## Crystals of two elements: volume per atom and density

Calculations with PBEsol in the unnamed plane-wave code give the volume per atom and density of the 7 crystals of two elements listed in the table below. The mean atomic mass needs no calculation of this kind, since the formula determines it.

```
crystal  structure  volume per atom (Å³)  mean atomic mass (u)  density (g/cm³)
In2Se3          Cc                28.474                    93              5.4
NiSb2         Pnnm                20.638                   101              8.1
Al3Ag2       P-3m1                17.497                    59              5.6
AgAu5         C2/m                16.937                   182             17.9
Al4Ag3      I4/mmm                16.253                    62              6.3
TaAl5          R32                15.984                    53              5.5
Li2F     CdI2 type                11.870                    11              1.5
```

The volume per atom tends to follow the mean atomic mass. Crystals whose mean atomic mass is higher mostly show a larger volume per atom, though not in every case. Compare AgAu5 with In2Se3. The mean atomic mass is 182 u for AgAu5 and 93 u for In2Se3, so that of AgAu5 is higher. Even so, the volume per atom of AgAu5, 16.937 Å³, is smaller than that of In2Se3, 28.474 Å³. Of all the crystals in the table, In2Se3 has the largest volume per atom, 28.474 Å³, and Li2F the smallest, 11.870 Å³.